We compute the band gaps of 18 crystals that contain oxygen with PW91, using SIESTA 5.4.2, and collect the results in the table below. We relax all crystal structures with r2SCAN before these calculations. Unlike the other columns, the mean atomic mass is not a calculated result. It follows from the formula alone.

\begin{tabular}{lrr}
\hline
crystal & mean atomic mass (u) & band gap (eV) \\
\hline
ZrHfPb2O6 (I4mm) & 78.0 & 2.2 \\
La3Ta2N3O4 (I-4m2) & 73.7 & 0.0 \\
Ba3ZrHf2O9 (P4/mmm) & 66.9 & 3.2 \\
Ba3HfNb2O9 (P4/mmm) & 61.4 & 0.0 \\
In6WO12 (R-3) & 56.0 & 1.9 \\
LuNbO4 (P-4m2) & 55.3 & 1.4 \\
Ba3ZrTi2O9 (P4mm) & 49.5 & 1.8 \\
Ba3ZrTi2O9 (Pmm2) & 49.5 & 2.1 \\
Sr2Nb2O7 (Cmc2\_1) & 43.0 & 2.7 \\
La2MgSiO6 (P4/mmm) & 42.6 & 3.2 \\
SiGeSn2O8 (P1) & 38.8 & 2.8 \\
MgZn3O4 (P3m1) & 35.6 & 1.4 \\
SnSiO4 (Pc) & 35.1 & 2.9 \\
MgCu3O4 (P3m1) & 34.9 & 0.0 \\
SiGe3O8 (Cmmm) & 31.2 & 2.1 \\
ZrTi3O8 (Cmmm) & 30.2 & 1.3 \\
ZrSi3O8 (Cmmm) & 25.3 & 1.7 \\
TiSiN2O (P2\_1) & 24.0 & 2.4 \\
\hline
\end{tabular}

For the 6 entries that contain silicon, the average band gap comes to 2.5 eV, while the remaining entries average 1.5 eV. In this set, the mean atomic mass does not follow the band gap in any evident way.